The table gives minimum direct gaps for 8 crystals of space group I-4m2 that contain arsenic, calculated with r2SCAN+rVV10 in VASP. The structures used here had been relaxed with PBEsol. The mean atomic mass is not a calculated result but follows from the formula.

| crystal | mean atomic mass (u) | minimum direct gap (eV) |
|---|---|---|
| Al5SbAs2P2 | 46.85 | 1.38 |
| Al5SbAs4 | 55.64 | 1.48 |
| Ga5SbAs2P2 | 68.22 | 0.86 |
| Ga3Sb2As | 87.94 | 0.32 |
| Al5As3P2 | 42.16 | 1.89 |
| In5SbAs2P2 | 90.77 | 0.21 |
| AlGa4As4P | 63.65 | 1.42 |
| B3AsN2 | 22.56 | 1.24 |

- Crystals with a higher mean atomic mass mostly have a smaller minimum direct gap.
- Al5SbAs4 and B3AsN2 go against this tendency. The mean atomic mass of Al5SbAs4 is 55.64 u and that of B3AsN2 is 22.56 u, but the minimum direct gap of Al5SbAs4, 1.48 eV, is larger than that of B3AsN2, 1.24 eV.
- Of all entries, Al5As3P2 has the largest minimum direct gap (1.89 eV) and In5SbAs2P2 the smallest (0.21 eV).